Calculated minimum direct gaps of crystals that contain scandium

For 9 crystals that contain scandium, the minimum direct gaps were calculated with PBE in SIESTA and are given below. Structure relaxation was done separately, with r2SCAN, before these calculations. Mean atomic masses are taken from the chemical formula, not calculated.

| crystal | structure | minimum direct gap (eV) | mean atomic mass (u) |
|---|---|---|---|
| LaScAl2O6 | Imm2 | 3.66 | 33 |
| LuScSi2O7 | C2 | 4.82 | 35 |
| ScTaGe2O6 | Amm2 | 3.07 | 47 |
| Ba2ScNbO6 | P4/mmm | 0.71 | 51 |
| La2Sc2Ga2InN7 | Imm2 | 0.48 | 51 |
| KScHf2O6 | Amm2 | 3.60 | 54 |
| ScTaSn2O6 | Amm2 | 2.51 | 56 |
| ScTaPb2O6 | Amm2 | 2.89 | 74 |
| Sc2GeTe4 | I-4m2 | 0.21 | 96 |

LuScSi2O7 has the largest minimum direct gap in the table (4.82 eV), and Sc2GeTe4 has the smallest minimum direct gap (0.21 eV). Where the mean atomic mass is higher, the minimum direct gap is usually smaller. Compare ScTaPb2O6 and La2Sc2Ga2InN7: mean atomic mass 74 u and 51 u, minimum direct gap 2.89 eV and 0.48 eV. Despite the higher mean atomic mass, ScTaPb2O6 has the larger minimum direct gap. Replacing one element by the next one down its group does not shift the minimum direct gap consistently: ScTaGe2O6 3.07 eV, ScTaSn2O6 2.51 eV, ScTaPb2O6 2.89 eV.